The table lists minimum direct gap, mean nearest-neighbour distance and surface energy for 8 films with (11-20) faces. All values were calculated with PBEsol in SIESTA 5.4.2.

| crystal | crystal structure | film | minimum direct gap (eV) | mean nearest-neighbour distance (Å) | surface energy (J/m²) |
|---|---|---|---|---|---|
| Zn2PI(11-20) | P3m1 | 8.1 Å | 2.112 | 2.3871 | 0.4 |
| CsAsF6(11-20) | R-3 | 3.7 Å | 5.012 | 1.9490 | 0.1 |
| RbBrO3(11-20) | R3m | 6.1 Å | 3.926 | 1.9380 | 0.2 |
| GaInBiAs(11-20) | P3m1 | 6.5 Å | 0.898 | 2.5849 | 0.4 |
| BaSrI2F2(11-20) | R-3m | 6.4 Å | 3.358 | 2.8316 | 0.2 |
| GePb2C(11-20) | R3m | 4.1 Å | 0.562 | 2.3659 | 0.5 |
| Zn2SeS(11-20) | R3m | 5.8 Å | 2.469 | 2.3276 | 0.6 |
| InCuSeS(11-20) | P3m1 | 6.0 Å | 0.745 | 2.3895 | 0.4 |

At 0.6 J/m², the surface energy of Zn2SeS(11-20) is the highest in the table. The lowest is that of CsAsF6(11-20), at 0.1 J/m². A higher surface energy mostly goes with a smaller minimum direct gap here. Compare Zn2SeS(11-20) (surface energy 0.6 J/m², minimum direct gap 2.469 eV) with InCuSeS(11-20) (surface energy 0.4 J/m², minimum direct gap 0.745 eV). Zn2SeS(11-20) has the higher surface energy, yet the larger minimum direct gap.